Crystals of space group I4/m: Young's modulus, Debye temperature and elastic constant C44

Calculations with PET-OMAD-S in UPET gave the Young's modulus, Debye temperature and elastic constant C44 of 11 crystals of space group I4/m. The table shows the results. The mean atomic mass is set by the formula of each crystal. The calculations do not affect it.

\begin{tabular}{lrrrr}
\hline
crystal & Young's modulus (GPa) & mean atomic mass (u) & elastic Debye temperature (K) & C44 (GPa) \\
\hline
ZrTi4N5 & 366 & 35.27 & 763.94 & 109 \\
YAl4N5 & 360 & 26.69 & 871.42 & 136 \\
Y4HfN5 & 340 & 60.41 & 600.37 & 133 \\
Sc4InN5 & 329 & 36.47 & 736.55 & 143 \\
Ni4W & 259 & 83.72 & 419.68 & 137 \\
AgW4 & 219 & 168.65 & 285.22 & 121 \\
Ti5S4 & 151 & 40.84 & 494.27 & 67 \\
ScAg4 & 111 & 95.29 & 274.84 & 69 \\
Mg5TeS4 & 108 & 37.74 & 452.74 & 43 \\
B2Te5 & 63 & 94.23 & 235.32 & 20 \\
CdPb4Te5 & 51 & 157.92 & 161.90 & 9 \\
\hline
\end{tabular}

There is a trend between the Young's modulus and the Debye temperature. Crystals with a higher Young's modulus mostly show a higher Debye temperature. An exception is Ni4W. Its Young's modulus of 259 GPa is higher than the 151 GPa of Ti5S4. Its Debye temperature of 419.68 K is lower than the 494.27 K of Ti5S4.

This is not the only exception. For AgW4 and Mg5TeS4, the Young's modulus is 219 GPa and 108 GPa, so AgW4 has the higher Young's modulus. The Debye temperature is 285.22 K for AgW4 and 452.74 K for Mg5TeS4, so the Debye temperature of AgW4 is lower. The mean Young's modulus is 349 GPa for the 4 crystals that contain nitrogen. It is 137 GPa for the remaining ones. In this table, the Young's modulus of ZrTi4N5 is the highest, at 366 GPa. That of CdPb4Te5 is the lowest, at 51 GPa.